# Point defects in crystals that contain indium compared by outward shift of the neighbours and maximum shift of a host atom

We calculated the outward shift of the neighbours and maximum shift of a host atom for 9 point defects in crystals that contain indium with PBE in GPAW 26.7.0, and the results are listed below.

```
crystal,crystal structure,defect,mean outward shift of neighbours (Å),max. shift of a host atom (Å)
In6Sb2As3P,P3m1,"In vacancy (site 5 of 6), cell of 35 atoms",-0.345,0.695
GaInSb2,R3m,"Ga vacancy, cell of 27 atoms",-0.289,0.707
Ga3InSb2As2,Amm2,"Ga vacancy (site 1 of 2), cell of 31 atoms",-0.247,0.334
AlGa3In2As6,C2,"Al-on-In antisite (site 1 of 2), cell of 36 atoms",-0.130,0.143
Al3InAs4,Amm2,"As vacancy (next to 4 Al), cell of 31 atoms",-0.123,0.155
GaInBiAs,Pmm2,"In-on-Bi antisite, +2.4% biaxial strain in the (100) plane, cell of 32 atoms",-0.086,0.384
Nb2InC,P6_3/mmc,"In vacancy, cell of 31 atoms",-0.007,0.077
GaIn2Te3,Immm,"Te-on-In antisite, cell of 30 atoms",0.064,0.102
LiMn2InTe4,I-42m,"In-on-Mn antisite, cell of 32 atoms",0.194,0.197
```

The outward shift of the neighbours runs from -0.345 Å for the In vacancy in In6Sb2As3P up to 0.194 Å for the In-on-Mn antisite in LiMn2InTe4. As a general tendency, the outward shift of the neighbours is smaller where the maximum shift of a host atom is larger. The trend is not followed by the In-on-Bi antisite in GaInBiAs and the Al-on-In antisite in AlGa3In2As6. The maximum shift of a host atom of the In-on-Bi antisite in GaInBiAs is larger (0.384 Å, against 0.143 Å for the Al-on-In antisite in AlGa3In2As6), while the outward shift of the neighbours of the In-on-Bi antisite in GaInBiAs, at -0.086 Å, is larger than the -0.130 Å of the Al-on-In antisite in AlGa3In2As6. The 3 crystals that contain antimony have a mean outward shift of the neighbours of -0.294 Å. For the others, the mean is -0.015 Å.